Band gaps for a set of crystals that contain gallium

Calculations with FLEUR at the LDA level furnish the band gaps of the 11 crystals that contain gallium collected in the following table. Structural relaxation had been carried out in advance with r2SCAN+D3(BJ). It should be borne in mind that the mean atomic mass follows from the formula rather than from the calculations.

| crystal | mean atomic mass (u) | band gap (eV) |
|---|---|---|
| GaBAsN (P-6m2) | 42.4 | 0.16 |
| GaS (P6_3/mmc) | 50.9 | 1.47 |
| Al2Ga2Se3S (P3m1) | 57.8 | 0.98 |
| GaInS2 (P-3m1) | 62.2 | 0.85 |
| GaInSeS (R3m) | 73.9 | 0.50 |
| GaSe (P6_3/mmc) | 74.3 | 0.75 |
| NaGaTeSe (R3m) | 74.8 | 0.00 |
| Ga2TeSe (P-3m1) | 86.5 | 0.36 |
| Ga2TeSe (R3m) | 86.5 | 0.39 |
| Ga2GeTe4 (R-3m) | 103.2 | 0.00 |
| GaTlTeSe (R3m) | 120.2 | 0.00 |

GaSe and NaGaTeSe have almost the same mean atomic mass (74.3 u and 74.8 u), but clearly different band gaps: 0.75 eV and 0.00 eV. A higher mean atomic mass tends to go with a smaller band gap in this table. Compare GaSe with GaBAsN: the mean atomic mass is higher for GaSe (74.3 u, against 42.4 u), whereas the band gap is larger (0.75 eV, against 0.16 eV). Those crystals that contain sulfur, 4 in number, average 0.95 eV in band gap, whereas the rest average 0.24 eV.